Below are the volume per atom and minimum optical phonon frequency of 13 crystals that contain tin. We calculated them with rVV10, using the unnamed plane-wave code. Bear in mind that the mean atomic mass is not a computed value. The formula fixes it.

```
crystal    structure  volume per atom (Å³)  mean atomic mass (u)  min. optical phonon at Γ (cm⁻¹)
Sn3Se3S       P2_1/m                27.545                    89                            27.82
Sn3SeS5           R3                24.184                    66                            64.46
Sn2TeSeS2       P3m1                27.175                    85                          −174.02
NbSn2BiO6       Pmm2                17.054                    64                          −167.30
SnTe            Pnma                34.097                   123                            14.06
GeSnSeS3        P3m1                22.846                    61                            27.81
NbSnS4         P-6m2                21.498                    57                           −58.59
SnO           P4/nmm                18.714                    67                           107.80
SnS2          P6_3mc                23.670                    61                            28.46
SnS             Pnma                25.890                    75                            36.19
Mo3SnTe8        Pmm2                28.272                   119                           −46.83
SnO2       CdI2 type                13.720                    50                           372.04
WSnSe2S2       P-3m1                22.535                    87                            27.20
```

On the whole, a crystal with a larger volume per atom also has a higher mean atomic mass. This is a tendency, not a law. Compare SnS2 and SnO. SnS2 has the larger volume per atom, 23.670 Å³ against 18.714 Å³. But its mean atomic mass, 61 u, is lower than the 67 u of SnO.

The volume per atom ranges from 13.720 Å³ for SnO2 to 34.097 Å³ for SnTe. 3 crystals in the table contain oxygen. Their mean volume per atom is 16.496 Å³. The rest average 25.771 Å³. Some frequencies in the table are negative. By convention these are imaginary frequencies. Where one appears, the structure is not stable in this form.